Calculated values, WC in FLEUR: band gaps for 9 crystals that contain oxygen, one row per crystal. The crystal structures had been relaxed with PBEsol before these calculations. I took the mean atomic mass from the formula, not from the calculations.

| crystal | band gap (eV) | mean atomic mass (u) |
|---|---|---|
| BeO (P4_2/mnm) | 7.074 | 13 |
| LiNbO3 (Amm2) | 2.433 | 30 |
| ScGaO3 (R-3) | 4.150 | 33 |
| ScNbO4 (Cmmm) | 2.147 | 34 |
| LaYGa2O6 (P4/mmm) | 3.022 | 46 |
| HfTiO4 (P-4m2) | 2.383 | 48 |
| LiWO2 (R-3m) | 0.000 | 56 |
| Ba2ZnTeO6 (Fm-3m) | 0.718 | 56 |
| MgPbO2 (P4/nmm) | 1.798 | 66 |

I see a tendency for the band gap to be smaller where the mean atomic mass is higher. One exception is MgPbO2: its mean atomic mass is higher than that of LiWO2 (66 u against 56 u), yet its band gap is larger (1.798 eV against 0.000 eV). The band gap of BeO, 7.074 eV, is the largest band gap here, while that of LiWO2, 0.000 eV, is the smallest band gap.

WC tends to give band gaps smaller than the measured values.